For 15 crystals of space group I4/mcm, the band gaps given here were calculated with MS2, using VASP 6.6.1. All structures used here had first been relaxed with PBE. Unlike the other columns, the mean atomic mass comes from the formula alone and not from the calculations.

```
crystal  band gap (eV)  mean atomic mass (u)
YAlO3              4.0                    33
SrZrO3             3.9                    45
LaAlO3             3.7                    43
ScAlO3             3.1                    24
KAuF4              2.8                    52
NaAuF4             2.5                    49
SrSnO3             1.9                    51
AgAuF4             1.3                    63
Ta2Ag              0.0                   157
Ta2Ni              0.0                   140
Ta2Si              0.0                   130
Sr5Si3             0.0                    65
Ta2Co              0.0                   140
Ta2Ir              0.0                   185
Ba5Si3             0.0                    96
```

In general, the mean atomic mass tends to be lower where the band gap is larger, though not in every case. SrZrO3 goes against this trend. Its band gap is larger than that of ScAlO3, 3.9 eV against 3.1 eV. Yet its mean atomic mass is higher, 45 u against 24 u.